The electron affinity and band gap of films that contain indium from calculation

Collected below are the electron affinity and band gap of 10 films that contain indium, obtained from PBE calculations carried out with GPAW 26.7.0. The crystal structures had been relaxed beforehand with PBEsol.

```
crystal           crystal structure                     film  electron affinity (eV)  band gap (eV)
AlGaInN3(001)                  P2_1                    9.8 Å                    4.45            1.7
InS(001)                       Pnnm                    7.9 Å                    4.22            1.3
Al2InAs3(11-20)                P3m1                    8.2 Å                    4.07            1.1
In3SbP2(11-20)                 P3m1                    8.6 Å                    3.88            1.0
AlIn5As6(010)                    Cm                   12.8 Å                    3.98            0.8
In2SbAs(11-20)                  R3m                    8.9 Å                    3.95            0.8
InAs(110)                         –  11 Å, As at the surface                    4.16            0.7
Ba9GaIn2N9(0001)                  –   8 Å, In at the surface                    2.41            0.6
Al2In3As2P3(010)                 Cm                    6.1 Å                    4.64            0.5
Ga2InN3(10-10)                    –   8 Å, In at the surface                    4.42            0.3
```

Across these crystals, electron affinity and band gap appear to vary independently of one another. Within this set, Al2In3As2P3(010) shows the largest electron affinity and Ba9GaIn2N9(0001) the smallest.